Calculated band gap, effective electron mass and effective hole mass of crystals of space group P3m1

We calculated the band gap, effective electron mass and effective hole mass of 11 crystals of space group P3m1. The calculations used PBE+D3(BJ) and were run in GPAW 26.7.0. The mean atomic mass comes from the formula, not from the calculations.

| crystal | mean atomic mass (u) | band gap (eV) | electron mass (mₑ) | hole mass (mₑ) |
|---|---|---|---|---|
| Ga2In6Se5S3 | 82 | 0.5 | 0.095 | 0.2 |
| LiInS2 | 46 | 0.7 | 0.184 | 0.8 |
| ZrPI | 83 | 1.4 | 0.668 | 1.1 |
| SiSnS4 | 46 | 0.8 | 0.439 | 0.7 |
| ZrSn4Se2S8 | 65 | 0.5 | 0.583 | 0.6 |
| ZnBeTeSe | 70 | 1.4 | 0.157 | 0.3 |
| MgCdSeS | 62 | 1.3 | 0.162 | 0.4 |
| Mo4SeS7 | 57 | 0.6 | 0.655 | 1.0 |
| AlGa3SeS3 | 51 | 1.4 | 0.514 | 0.4 |
| ZrSn3SeS7 | 63 | 0.4 | 0.477 | 0.3 |
| ZnSnS3 | 56 | 0.3 | 0.404 | 0.4 |

As a tendency, the effective electron mass is larger in crystals whose effective hole mass is larger. LiInS2 and AlGa3SeS3 break the tendency. With 0.8 mₑ, LiInS2 has a larger effective hole mass than AlGa3SeS3, which has 0.4 mₑ. Yet the effective electron mass of LiInS2, 0.184 mₑ, is smaller than that of AlGa3SeS3, 0.514 mₑ.

The band gaps here come from PBE+D3(BJ). They are usually smaller than measured values.